I computed the maximum shift of a host atom and density of states near the Fermi level of 16 point defects in crystals that contain tungsten at the PBEsol level with the unnamed plane-wave code, and the table below summarizes the values.

```
crystal    crystal structure                                                            defect  max. shift of a host atom (Å)  DOS within 0.4 eV of the Fermi level (states/eV per atom)
WMo3                  P4/mmm                                Mo-on-W antisite, cell of 32 atoms                           0.00                                                       0.60
WMo4C5                  Amm2                  W-on-Mo antisite (site 1 of 2), cell of 30 atoms                           0.00                                                       0.20
TiW2CN2                P-6m2                                W-on-Ti antisite, cell of 24 atoms                           0.02                                                       0.15
TaWN2                   Pmm2                                W-on-Ta antisite, cell of 32 atoms                           0.02                                                       0.40
V4W3                  I4/mmm                   V-on-W antisite (8-fold site), cell of 35 atoms                           0.02                                                       1.04
NbWSe2S2                   –  Se-on-S antisite (next to 1 Nb and 2 W), sheet, cell of 36 atoms                           0.06                                                       0.48
Hf3W3C5                   Cm                         C vacancy (site 2 of 3), cell of 32 atoms                           0.07                                                       0.35
TaWSi4                  C2/m         Si vacancy (next to 5 Si, 3 Ta and 2 W), cell of 35 atoms                           0.09                                                       0.32
TaNbW2                  P2/m                                      Nb vacancy, cell of 31 atoms                           0.11                                                       0.70
TaW2Mo2C5               P3m1                         W vacancy (site 1 of 2), cell of 39 atoms                           0.13                                                       0.31
Ta8W                  I4/mmm                       Ta vacancy (14-fold site), cell of 26 atoms                           0.13                                                       1.20
HfTi2WO8                Pmm2                 Hf-on-Ti antisite (site 2 of 2), cell of 24 atoms                           0.34                                                       0.15
WMo8                  I4/mmm                                  C interstitial, cell of 28 atoms                           0.36                                                       0.68
RuWO4                P-42_1m                O vacancy (next to 2 Ru and 1 W), cell of 23 atoms                           0.50                                                       0.31
Nb4WCN4                 P3m1                                  O interstitial, cell of 41 atoms                           0.72                                                       0.23
W2C                     Pbcn                                  W interstitial, cell of 25 atoms                           0.76                                                       0.45
```

I could not identify a clear trend linking the maximum shifts of a host atom to the densities of states near the Fermi level in this set.